**Computed maximum gap near the Fermi level, maximum shift of a host atom and defect formation energy in a set of hydrogen interstitials**

This table holds calculated maximum gap near the Fermi level, maximum shift of a host atom and defect formation energy for 19 hydrogen interstitials. The method was rev-vdW-DF2, and the program VASP 6.6.1.

| crystal | crystal structure | defect | max. gap near the Fermi level (eV) | max. shift of a host atom (Å) | defect formation energy (eV) |
|---|---|---|---|---|---|
| WMoTe2Se2 | P3m1 | H interstitial, cell of 25 atoms | 0.33 | 0.06 | 0.82 |
| Sn3Se5S | P31m | H interstitial, cell of 28 atoms | 0.36 | 0.22 | 0.33 |
| WMo3Te6Se2 | Pmm2 | H interstitial, cell of 25 atoms | 0.55 | 0.07 | 0.53 |
| WMo3Te8 | Pmm2 | H interstitial, cell of 25 atoms | 0.40 | 0.16 | 0.55 |
| MnH2O2 | C2/m | H interstitial, cell of 31 atoms | 0.47 | 0.77 | 2.21 |
| SnSeS | P6_3mc | H interstitial, cell of 25 atoms | 0.35 | 0.29 | 0.39 |
| AlB3N4 | Pm | H interstitial, cell of 33 atoms | 2.60 | 0.14 | 2.86 |
| MoSe2 | P6_3/mmc | H interstitial, cell of 25 atoms | 0.59 | 0.05 | 1.08 |
| MoS2 | P6_3/mmc | H interstitial, cell of 25 atoms | 0.55 | 0.07 | 1.61 |
| MoTe2 | P6_3/mmc | H interstitial, cell of 25 atoms | 0.57 | 0.08 | 0.58 |
| C | R-3m | H interstitial, −0.75% biaxial strain in the (0001) plane, cell of 33 atoms | 0.29 | 0.30 | 1.58 |
| SnS2 | CdI2 type | H interstitial, cell of 28 atoms | 1.00 | 0.20 | 0.73 |
| W2TeSe3 | P3m1 | H interstitial, cell of 25 atoms | 0.48 | 0.08 | 1.15 |
| Sc2Ge2Te5 | P-3m1 | H interstitial, cell of 37 atoms | 0.35 | 0.12 | 2.10 |
| Mo4Se7S | Pm | H interstitial, cell of 25 atoms | 0.60 | 0.05 | 1.08 |
| MoTeSe | P-6m2 | H interstitial, cell of 25 atoms | 0.38 | 0.03 | 1.04 |
| GeSnO2 | P4/nmm | H interstitial, −0.75% biaxial strain in the (001) plane, cell of 33 atoms | 0.87 | 0.42 | 1.24 |
| NiPO3 | C2/m | H interstitial, cell of 31 atoms | 0.33 | 0.73 | -0.96 |
| Tl4CdCl4O | I4/mmm | H interstitial, cell of 31 atoms | 2.35 | 0.60 | 0.70 |

Among these crystals the maximum gap near the Fermi level is largest for the H interstitial in AlB3N4 (2.60 eV) and smallest for the H interstitial in C (0.29 eV). No clear connection between the maximum gap near the Fermi level and the defect formation energy is apparent in these data.

The defects are neutral, and their energies refer to atoms exchanged with the pure elements.